Selected crystals of space group P3m1: calculated density of states near the Fermi level, lattice parameter a and density

The 8 crystals of space group P3m1 below are listed with their density of states near the Fermi level, lattice parameter a and density, computed by PBE+D3(BJ) in CP2K. The mean atomic mass is fixed by the formula and does not depend on the calculations.

```
crystal,DOS within 0.2 eV of the Fermi level (states/eV per atom),a (Å),mean atomic mass (u),density (g/cm³)
SiGe4Pb3,0.1,4.370,118,6.58
InAuSb2,0.5,4.308,139,7.25
Hg2AsBr,0.3,4.129,139,8.28
InBSb2,0.2,4.061,92,5.96
In3AsPN,0.1,4.015,77,5.52
GeSn3C2,0.2,3.801,75,6.23
SnGeSiC,0.1,3.725,58,5.16
AlGa3As2N2,0.1,3.561,52,5.18
```

A higher mean atomic mass mostly goes with a higher density in these crystals. A deviation: InBSb2 has mean atomic mass 92 u and density 5.96 g/cm³, while GeSn3C2 has mean atomic mass 75 u and density 6.23 g/cm³. Although the mean atomic mass of InBSb2 is higher, its density is lower. The crystal InBSb2 has the heavier atoms, yet it is the less dense of the two. This follows from the larger volume per atom of InBSb2: 25.709 Å³, against 20.119 Å³ for GeSn3C2. No crystal in the table exceeds Hg2AsBr in density (8.28 g/cm³), and none falls below SnGeSiC (5.16 g/cm³).